# Crystals of space group Pm-3m that contain chlorine: shear modulus and lattice parameter a

We calculate the shear modulus and lattice parameter a of 9 crystals of space group Pm-3m that contain chlorine with PBE, using GPAW 26.7.0, and collect the results below.

```
crystal   shear modulus (GPa)   a (Å)
Na4ClF3                 22.29  5.0477
Li4BrCl3                19.40  5.2446
Cu4Br3Cl                 9.94  5.3584
Na4Cl3F                 15.91  5.5176
Ag4I3Cl                 10.14  6.0509
Na4I3Cl                  9.06  6.3691
CsK3Cl4                  8.05  6.5924
Rb4Br3Cl                 6.65  6.9438
K4I3Cl                   6.30  7.0095
```

At 22.29 GPa, the shear modulus of Na4ClF3 is the highest in the set. K4I3Cl has the lowest, 6.30 GPa. Crystals with a higher shear modulus mostly have a smaller lattice parameter a. Na4Cl3F and Cu4Br3Cl go the other way. Na4Cl3F has the higher shear modulus, 15.91 GPa against 9.94 GPa, and still its lattice parameter a is larger, 5.5176 Å against 5.3584 Å. For the 3 crystals that contain sodium, the shear modulus averages 15.75 GPa. The rest average 10.08 GPa.